Calculated density, lattice parameter a and formation energy for crystals of space group P-31c

For 8 crystals of space group P-31c I computed the density, lattice parameter a and formation energy with PET-MAD-S 1.6 in UPET, and the results are collected in the table below. The mean atomic mass in the table is not a calculated result but follows directly from the formula.

```
crystal	density (g/cm³)	mean atomic mass (u)	a (Å)	formation energy (eV/atom)
CaLiAlF6	2.99	20.9	4.987	-3.8833
CaLiGaF6	3.53	25.6	5.050	-3.4616
BaLiGaF6	4.16	36.4	5.209	-3.4611
CaLiInF6	3.84	30.6	5.255	-3.3796
LiGaPdF6	4.84	33.0	5.035	-2.3701
LiGaPdCl6	3.67	44.0	6.102	-1.1309
Cd2BiAsS6	4.63	70.1	6.611	-0.3362
LiGaPdH6	4.04	21.0	4.671	0.0551
```

There is a general tendency for the lattice parameter a to be larger where the mean atomic mass is higher, with some exceptions. This does not hold for BaLiGaF6 and CaLiInF6: the mean atomic mass of BaLiGaF6 is higher (36.4 u compared with 30.6 u), but its lattice parameter a is smaller, 5.209 Å against 5.255 Å. The lattice parameter a is largest for Cd2BiAsS6, at 6.611 Å, and smallest for LiGaPdH6, at 4.671 Å.